Comparing volume per atom and transverse speed of sound across crystals of space group Cc

The table gives calculated values for 9 crystals of space group Cc. It shows the volume per atom and transverse speed of sound. We used PBEsol in the unnamed code for all of them.

```
crystal,volume per atom (Å³),transverse speed of sound (km/s)
CdPbAsP,27.9,1.85
ZnBeCdTe3,27.6,2.03
CdSnAsP,26.4,2.24
InCuSeS,22.3,2.14
TiGeN2O,15.4,3.28
ZrSiN2O,15.3,3.67
HfSiN2O,15.1,3.07
TiSiN2O,14.1,3.96
NaH3SO5,10.8,2.44
```

- CdPbAsP has the largest volume per atom in the table, at 27.9 Å³. NaH3SO5 has the smallest volume per atom, at 10.8 Å³.
- There is a trend in the table. Crystals with a higher transverse speed of sound tend to have a smaller volume per atom.
- Compare ZrSiN2O with NaH3SO5. The transverse speed of sound is higher for ZrSiN2O (3.67 km/s) than for NaH3SO5 (2.44 km/s). But the volume per atom of ZrSiN2O (15.3 Å³) is larger than that of NaH3SO5 (10.8 Å³).
- We can follow one element down its group: TiSiN2O 14.1 Å³, ZrSiN2O 15.3 Å³, HfSiN2O 15.1 Å³. The volume per atom does not follow a single direction.
- The mean volume per atom is 14.1 Å³ for the 5 crystals that contain oxygen. It is 26.1 Å³ for the other crystals.

We cannot tell from these calculations whether every crystal here can be made. Some are only on paper.